## Lattice parameter a, elastic constant C13 and elastic constant C33 for a set of crystals with the wurtzite structure

This section reports the lattice parameter a, elastic constant C13 and elastic constant C33 of 14 crystals with the wurtzite structure. The values were computed at the PBEsol level using VASP.

```
crystal  a (Å)  C13 (GPa)  C33 (GPa)
BN        2.54         62    1051.89
SiC       3.08         56     545.25
VN        2.97        212     538.14
GeC       3.22         48     470.05
SnC       3.55         54     298.41
BeSe      3.62         32     180.29
AlSb      4.35         27     110.00
InAs      4.30         31     107.98
MgO       3.30        100     105.05
ZnTe      4.28         27      99.98
CdS       4.13         45      95.47
GaBi      4.47         20      88.03
CuI       4.19         33      87.31
AgBr      4.36         33      43.10
```

The lattice parameter a ranges from 2.54 Å for BN to 4.47 Å for GaBi. A larger lattice parameter a usually goes together with a lower elastic constant C13 in this table. AgBr and ZnTe run against this tendency. AgBr has the larger lattice parameter a (4.36 Å against 4.28 Å), yet its elastic constant C13 is higher (33 GPa against 27 GPa). Averaged over the 3 crystals that contain carbon, the lattice parameter a is 3.28 Å. The remaining crystals average 3.86 Å. Down the group, the lattice parameter a rises at each step: SiC 3.08 Å, GeC 3.22 Å, SnC 3.55 Å.